The table below lists the minimum direct gap and effective electron mass of 7 crystals of three elements, calculated with TASK in GPAW 26.7.0. I should mention that the geometries were relaxed with r2SCAN before these calculations were done.

| crystal | minimum direct gap (eV) | electron mass (mₑ) |
|---|---|---|
| GaBN2 (P-4m2) | 4.64 | 0.43 |
| ZrRuTe (half-Heusler) | 1.87 | 0.41 |
| TaRuAs (half-Heusler) | 1.77 | 0.32 |
| NaMnBi (P4/nmm) | 1.62 | 1.32 |
| TaRuBi (half-Heusler) | 1.39 | 0.21 |
| ZnHgSe2 (Pmn2_1) | 1.02 | 0.10 |
| HfRuTe (half-Heusler) | 0.86 | 0.17 |

- There is a general tendency for the minimum direct gap and the effective electron mass to rise together, though not in every case.
- Compare ZrRuTe and NaMnBi: the minimum direct gap is larger for ZrRuTe (1.87 eV, against 1.62 eV), but the effective electron mass is smaller (0.41 mₑ, against 1.32 mₑ).
- Of all the crystals here, GaBN2 has the largest minimum direct gap (4.64 eV), while HfRuTe has the smallest (0.86 eV).